Calculations with PBEsol in GPAW 26.7.0 were performed for 9 crystals of three elements, and the resulting net spin moment per atom and band gap are collected in the table below. Prior to these calculations, all structures were relaxed with r2SCAN.

| crystal | net moment per atom (μB) | band gap (eV) |
|---|---|---|
| MnBe3Se4 (P-43m) | 0.625 | 1.4 |
| Cs3CuF5 (P4/mbm) | 0.111 | 1.3 |
| MnCdS2 (Cm) | 0.000 | 1.1 |
| MnCdTe2 (Cm) | 0.000 | 1.1 |
| K2ReBr6 (Fm-3m) | 0.333 | 0.7 |
| FeSbO4 (Cmmm) | 0.000 | 0.3 |
| Fe2Co3Ge (P-3m1) | 1.641 | 0.0 |
| CuRu2Sn (Heusler) | 0.025 | 0.0 |
| FeCO3 (R-3c) | 0.000 | 0.0 |

No consistent connection is found between the band gap and the net spin moment per atom of the crystals listed.